**Summary of mean nearest-neighbour distance and layer spacing for sheets that contain scandium**

We calculated the mean nearest-neighbour distance and layer spacing of 10 sheets that contain scandium with r2SCAN+D3(BJ), using VASP, and the results are given below.

| crystal | form | mean nearest-neighbour distance (Å) | layer spacing (Å) |
|---|---|---|---|
| ScAgP2S6 | 2 layers | 2.15 | 6.46 |
| ScSbTe3 | turned 180°, Te over Te | 2.93 | 11.07 |
| ScInSe3 | 2 layers | 2.58 | 9.80 |
| ScAlCl6 | 2 layers | 2.35 | 5.87 |
| ScSb3Te2Se4 | 2 layers | 2.79 | 9.92 |
| Sc2BiSbTe6 | 2 layers | 2.93 | 10.38 |
| Sc2Te2S | 2 layers | 2.71 | 9.92 |
| ScSiTe3 | 2 layers | 2.56 | 7.18 |
| ScCl3 | 2 layers | 2.49 | 5.91 |
| ScSbTe2Se | 2 layers | 2.85 | 10.04 |

Crystals with a larger layer spacing mostly had a larger mean nearest-neighbour distance as well. A counterexample was ScAgP2S6 compared with ScAlCl6. Its layer spacing of 6.46 Å exceeded the 5.87 Å of ScAlCl6, but its mean nearest-neighbour distance of 2.15 Å was smaller than the 2.35 Å of ScAlCl6.